Calculations with LDA in ABINIT 10.8.3 gave the band gaps of 12 crystals that contain gallium. The table shows the results. A separate relaxation with PBEsol gave the crystal structures used here. The formula alone gives the mean atomic mass. No calculation is needed for it.

| crystal | structure | band gap (eV) | mean atomic mass (u) |
|---|---|---|---|
| GaInBSb3 | P3m1 | 0.0 | 93.4 |
| GaAlSb2 | I-42d | 0.6 | 85.1 |
| Al2GaSb3 | I-4m2 | 0.6 | 81.5 |
| GaIn3P4 | P-43m | 0.6 | 67.3 |
| Ga3InP4 | P-43m | 1.1 | 56.0 |
| Ga3InP4 | Pmm2 | 1.1 | 56.0 |
| GaInN2 | R3m | 0.3 | 53.1 |
| GaAgO2 | R-3m | 0.7 | 52.4 |
| GaAlN2 | R3m | 2.8 | 31.2 |
| VGaO4 | P-42_1m | 0.6 | 30.8 |
| GaPO4 | P3_121 | 4.5 | 27.4 |
| GaB2N3 | Imm2 | 2.9 | 22.2 |

The smallest band gap belongs to GaInBSb3 (0.0 eV). The largest belongs to GaPO4 (4.5 eV). The mean atomic mass and the band gap tend to move in opposite directions. A higher mean atomic mass usually goes with a smaller band gap. Ga3InP4 (P-43m) and VGaO4 go against this trend. Ga3InP4 (P-43m) has the higher mean atomic mass of the two, 56.0 u against 30.8 u. Yet its band gap is larger: 1.1 eV against 0.6 eV. With 31.2 u and 30.8 u, GaAlN2 and VGaO4 hardly differ in mean atomic mass. In band gap they clearly do, with 2.8 eV and 0.6 eV. Crystals that contain antimony number 3. On average their band gap is 0.4 eV, against 1.6 eV for the others.